Crystals of space group R-3m: formation energy and net spin moment per atom

For 7 crystals of space group R-3m, the formation energy and net spin moment per atom are given in the following table. The values were obtained from calculations with PBE in VASP 6.6.1. It should be kept in mind that the mean atomic mass follows from the formula and is not a result of the calculations.

```
crystal     formation energy (eV/atom)  net moment per atom (μB)  mean atomic mass (u)
BaMnO2                           −1.66                      1.25                  56.1
Mn2AlInCo4                       −0.14                      1.04                  60.9
Zr2Cr6Fe11                        0.04                      0.86                  58.4
Co2Ag3                            0.37                      0.67                  88.3
CaLi2Mn3O8                       −2.06                      0.64                  24.8
LaCr6Sn5                          0.12                      0.16                  87.0
Ca8ZnCuO10                       −2.51                      0.05                  30.5
```

For BaMnO2, the net spin moment per atom is largest in the table, at 1.25 μB. For Ca8ZnCuO10, it is smallest, at 0.05 μB. In this table, net spin moment per atom and formation energy are not related in any clear way. When the mean net spin moment per atom is taken separately, 0.98 μB is obtained for the 3 crystals that contain manganese and 0.43 μB for the others.